I ran LDA calculations in CP2K 2026.2 for 10 crystals of three elements, and the table gives the resulting formation energy and effective hole mass.

| crystal | structure | formation energy (eV/atom) | hole mass (mₑ) |
|---|---|---|---|
| ScAlO3 | R3c | -3.6287 | 1.075 |
| NaBrF | I4/mmm | -1.9417 | 1.038 |
| YInN2 | R-3m | -1.1137 | 0.602 |
| InSnBr3 | Pnma | -0.9772 | 0.690 |
| Cd5HgS6 | P3m1 | -0.6004 | 0.219 |
| Cd4HgS5 | Imm2 | -0.5885 | 0.171 |
| Al4As3P | Pc | -0.5308 | 0.263 |
| ZnCd3Te4 | P3m1 | -0.3638 | 0.165 |
| Al3Ga4Sb7 | R3m | -0.1689 | 0.083 |
| Si4SnC5 | P3m1 | 0.0670 | 0.606 |

Crystals with a larger effective hole mass tend to have a lower formation energy, although the trend is not strict. An exception is Si4SnC5: its effective hole mass (0.606 mₑ) is larger than that of Cd4HgS5 (0.171 mₑ), yet its formation energy (0.0670 eV/atom) is higher than that of Cd4HgS5 (-0.5885 eV/atom). Of the crystals listed, ScAlO3 has the largest effective hole mass, at 1.075 mₑ, while Al3Ga4Sb7 has the smallest, at 0.083 mₑ. Of the crystals listed, 3 contain cadmium. Their mean effective hole mass is 0.185 mₑ, while the others have a mean of 0.622 mₑ.